For 7 films that contain tin, ionisation energy and minimum direct gap were computed with VASP at the vdW-DF-cx level and are collected below. Geometry relaxation had been carried out with PBEsol before these calculations.

\begin{tabular}{lrrrr}
\hline
crystal & crystal structure & film & ionisation energy (eV) & minimum direct gap (eV) \\
\hline
PbSnS2(110) & P4/mmm & 8.8 Å & 3.88 & 0.25 \\
GeSn(110) & zinc blende & 10.8 Å, H-capped & 4.49 & 0.49 \\
SiSn(100) & Imm2 & 8.4 Å, H-capped & 4.63 & 1.09 \\
SnPb2TeSe2(100) & Imm2 & 8.7 Å & 4.54 & 0.54 \\
SnO2(001) & rutile & 4.8 Å & 6.32 & 0.80 \\
SnSiO4(100) & P-42\_1m & 8.9 Å & 7.79 & 2.01 \\
SnPbSeS(11-20) & R3m & 4.2 Å & 4.77 & 1.42 \\
\hline
\end{tabular}

Crystals with a larger minimum direct gap tend to have a higher ionisation energy as well. For SiSn(100) and SnO2(001), the trend is reversed: 1.09 eV against 0.80 eV in minimum direct gap, but 4.63 eV against 6.32 eV in ionisation energy, so the ionisation energy of SiSn(100) is lower. Minimum direct gaps range from 0.25 eV for PbSnS2(110) to 2.01 eV for SnSiO4(100).